For 12 crystals that contain hafnium we calculated the formation energy and density of states near the Fermi level with LDA, using SIESTA, and collected the results in the table below. Whether all of these crystals can be made is not something these calculations show. A few of them exist only on paper.

```
crystal    structure  formation energy (eV/atom)  DOS within 0.2 eV of the Fermi level (states/eV per atom)
Zr2Hf3N5      I4/mmm                       -2.41                                                       0.30
Hf5CN4          I4/m                       -2.19                                                       0.25
HfS          WC type                       -1.88                                                       0.07
Hf2NbW2N5         Cm                       -1.54                                                       0.29
ZrHfC2        P4/mmm                       -1.02                                                       0.14
Zr3HfSi4          Pm                       -1.01                                                       0.25
HfH2          I4/mmm                       -0.77                                                       0.16
HfTa2MoC4        R3m                       -0.65                                                       0.31
HfAl3         I4/mmm                       -0.42                                                       0.31
Hf2NbMoC4       Cmm2                       -0.20                                                       0.69
HfTi3          P-6m2                        0.04                                                       1.02
HfTa3          P-6m2                        0.30                                                       1.25
```

Across the table, a higher formation energy tends to go with a higher density of states near the Fermi level. ZrHfC2 and Zr2Hf3N5 go against this tendency. ZrHfC2 has the higher formation energy of the two (-1.02 eV/atom against -2.41 eV/atom), yet its density of states near the Fermi level (0.14 states/eV per atom) is lower than that of Zr2Hf3N5 (0.30 states/eV per atom).